**Crystals that contain nickel: volume per atom and net spin moment per atom**

This table collects calculated values for 8 crystals that contain nickel. The properties shown are volume per atom and net spin moment per atom, and every value comes from PBE+U calculations in VASP.

<table>
<tr><th>crystal</th><th>structure</th><th>volume per atom (Å³)</th><th>net moment per atom (μB)</th></tr>
<tr><td>GaNi2BiO6</td><td>R3</td><td>11.3</td><td>0.00</td></tr>
<tr><td>LiLa4NiO8</td><td>Cmmm</td><td>13.1</td><td>0.07</td></tr>
<tr><td>CoNiSnO4</td><td>Imma</td><td>11.8</td><td>0.14</td></tr>
<tr><td>Li2Ni2SnO6</td><td>Cmce</td><td>10.8</td><td>0.18</td></tr>
<tr><td>Ca3TiNiO6</td><td>R-3c</td><td>12.2</td><td>0.18</td></tr>
<tr><td>Rb2MnNiF6</td><td>R3m</td><td>16.2</td><td>0.20</td></tr>
<tr><td>NiAg2SiO4</td><td>Pc</td><td>13.3</td><td>0.25</td></tr>
<tr><td>Gd12InNi6</td><td>Im-3</td><td>25.2</td><td>4.65</td></tr>
</table>

Of all the crystals in the table, Gd12InNi6 has the largest net spin moment per atom, at 4.65 μB, and GaNi2BiO6 has the smallest net spin moment per atom, at 0.00 μB. In this table, a larger volume per atom mostly comes with a larger net spin moment per atom. We should read this as a tendency, since not every pair of crystals follows it. LiLa4NiO8 does not follow this pattern. Its volume per atom of 13.1 Å³ is larger than the 10.8 Å³ of Li2Ni2SnO6, yet its net spin moment per atom, 0.07 μB, is smaller than that of Li2Ni2SnO6 (0.18 μB).